# Calculated minimum direct gap and effective electron mass of crystals of space group P-3m1

We calculate the minimum direct gap and effective electron mass of 7 crystals of space group P-3m1 with AM05 in SIESTA, and the table below gives the results. A relaxation with r2SCAN provides the crystal structures for these calculations. We take the mean atomic mass from the formula, not from the calculations.

| crystal | minimum direct gap (eV) | electron mass (mₑ) | mean atomic mass (u) |
|---|---|---|---|
| BaHfN2O8 | 3.020 | 0.677 | 39.32 |
| BaHfP2O8 | 4.395 | 0.669 | 42.15 |
| BaHfAs2O8 | 3.927 | 0.495 | 49.47 |
| BaHfSb2O8 | 2.664 | 0.429 | 57.28 |
| Ba3SeS2 | 2.465 | 0.397 | 92.51 |
| Ca3SeS2 | 2.921 | 0.392 | 43.89 |
| Sr3SeS2 | 2.924 | 0.382 | 67.66 |

Of all entries, BaHfP2O8 shows the largest minimum direct gap (4.395 eV) and Ba3SeS2 the smallest minimum direct gap (2.465 eV). We see mean atomic mass and minimum direct gap move in opposite directions in most rows: a crystal with a higher mean atomic mass usually has a smaller minimum direct gap. BaHfP2O8 and BaHfN2O8 go against this tendency: BaHfP2O8 has the higher mean atomic mass (42.15 u against 39.32 u), yet its minimum direct gap is larger, 4.395 eV against 3.020 eV. Down one group, the minimum direct gap follows no single direction: BaHfN2O8 3.020 eV, BaHfP2O8 4.395 eV, BaHfAs2O8 3.927 eV, BaHfSb2O8 2.664 eV.

These calculations leave open whether every crystal here can be made. Some of them exist only on paper.